### Calculated mean nearest-neighbour distance and lattice parameter c of crystals of space group P6_222 that contain germanium

All entries in the table below, the mean nearest-neighbour distance and lattice parameter c of 6 crystals of space group P6_222 that contain germanium, are results of calculations with PBEsol performed in GPAW.

```
crystal  mean nearest-neighbour distance (Å)  c (Å)
TiGe2                                  2.659  6.767
NbGe2                                  2.658  6.753
TaGe2                                  2.655  6.738
MoGe2                                  2.638  6.746
VGe2                                   2.581  6.557
GeO2                                   1.754  5.941
```

There is a general tendency for the mean nearest-neighbour distance to be larger where the lattice parameter c is larger. Compare MoGe2 with TaGe2. Although MoGe2 has the larger lattice parameter c (6.746 Å versus 6.738 Å), its mean nearest-neighbour distance of 2.638 Å is smaller than that of TaGe2, which is 2.655 Å.